This table collects 16 crystals that contain lutetium. Their volume per atom, density and minimum direct gap were calculated with ABINIT at the PBEsol level.

| crystal | structure | volume per atom (Å³) | density (g/cm³) | minimum direct gap (eV) |
|---|---|---|---|---|
| LuYO3 | P3m1 | 12.85 | 8.1 | 4.2 |
| LuYH6O6 | P-6 | 8.19 | 5.3 | 3.8 |
| Lu2GaInO6 | P-3m1 | 13.33 | 7.9 | 1.1 |
| LuBi2BrO4 | P4/mmm | 16.73 | 9.1 | 1.5 |
| LuAlO3 | I4/mcm | 9.75 | 8.5 | 3.9 |
| LuScSi2O7 | C2 | 11.89 | 4.9 | 4.8 |
| LiLuO2 | I4_1/amd | 11.67 | 7.6 | 3.9 |
| LuNiSb | half-Heusler | 19.65 | 10.0 | 1.2 |
| Lu2GaInO6 | R3 | 12.29 | 8.5 | 2.6 |
| LuGaO3 | R3c | 11.15 | 8.7 | 3.6 |
| LuAsO4 | I4_1/amd | 12.51 | 6.9 | 3.8 |
| LuBi2ClO4 | P4/mmm | 16.09 | 8.9 | 1.4 |
| LuPO4 | I4_1/amd | 11.37 | 6.6 | 6.1 |
| Lu2SO2 | P-3m1 | 15.01 | 9.2 | 3.0 |
| LuAl2GaO6 | R3 | 9.91 | 6.6 | 4.0 |
| LuTaO4 | I4_1/amd | 13.87 | 8.4 | 4.3 |

The density spans from 4.9 g/cm³ for LuScSi2O7 up to 10.0 g/cm³ for LuNiSb. As a rule of thumb for this set, the higher the density, the larger the volume per atom, with some exceptions. An example that goes the other way: the density of LuAlO3 (8.5 g/cm³) is higher than that of LuAsO4 (6.9 g/cm³), and still LuAlO3 has a smaller volume per atom, 9.75 Å³ compared with 12.51 Å³. To get the density, divide the mean atomic mass (in u) by the volume per atom (in Å³) and multiply by 1.6605 to convert to g/cm³. Calculations of this kind do not show whether all of these crystals can actually be made, and some of them exist only on paper.